The table gives calculated values of the elastic constant C13 and c-axis phonon-limited resistivity at 300 K for 9 crystals of two elements. The calculations were done in the unnamed code with r2SCAN.

| crystal | C13 (GPa) | c-axis phonon-limited resistivity at 300 K (μΩ cm) |
|---|---|---|
| TiAl (NiAs type) | 77.40 | 60.0 |
| RuO2 (rutile) | 209.08 | 36.7 |
| CuIr3 (P-6m2) | 194.17 | 22.6 |
| NiW (P4/mmm) | 215.46 | 19.4 |
| NbN (NiAs type) | 163.90 | 15.7 |
| CuRu3 (P-6m2) | 156.10 | 14.3 |
| Ti2N (rutile) | 110.28 | 13.7 |
| AlRh (NiAs type) | 154.87 | 6.8 |
| IrRu (P4/mmm) | 234.46 | 6.5 |

Comparing the c-axis phonon-limited resistivity at 300 K with the elastic constant C13 does not show a clear pattern in this table.